### Crystals that contain niobium: mean nearest-neighbour distances from calculation

The table lists the calculated mean nearest-neighbour distances of 8 crystals that contain niobium, obtained at the CHGNet 0.3.0 level with the chgnet package. No calculation was needed for the mean atomic mass, which followed from each formula.

| crystal | mean atomic mass (u) | mean nearest-neighbour distance (Å) |
|---|---|---|
| TaNbIn2O8 (P2) | 52.6 | 1.98 |
| TiNbV2O8 (Cmmm) | 30.9 | 1.99 |
| Li2TaNbO6 (R-3) | 38.4 | 2.01 |
| TaNbC2 (P-6) | 74.5 | 2.14 |
| Ta2Nb2CN3 (I4/mmm) | 75.2 | 2.19 |
| Ba2YNbO6 (Fm-3m) | 55.2 | 2.25 |
| NbNi3 (I4/mmm) | 67.2 | 2.58 |
| NbCd (Pmma) | 102.7 | 2.83 |

The largest mean nearest-neighbour distance belonged to NbCd (2.83 Å), the smallest to TaNbIn2O8 (1.98 Å). Crystals with a larger mean nearest-neighbour distance mostly had a higher mean atomic mass as well. A counterexample came from Ba2YNbO6 and TaNbC2: with 2.25 Å the mean nearest-neighbour distance of Ba2YNbO6 was larger than the 2.14 Å of TaNbC2, but its mean atomic mass of 55.2 u was lower than 74.5 u.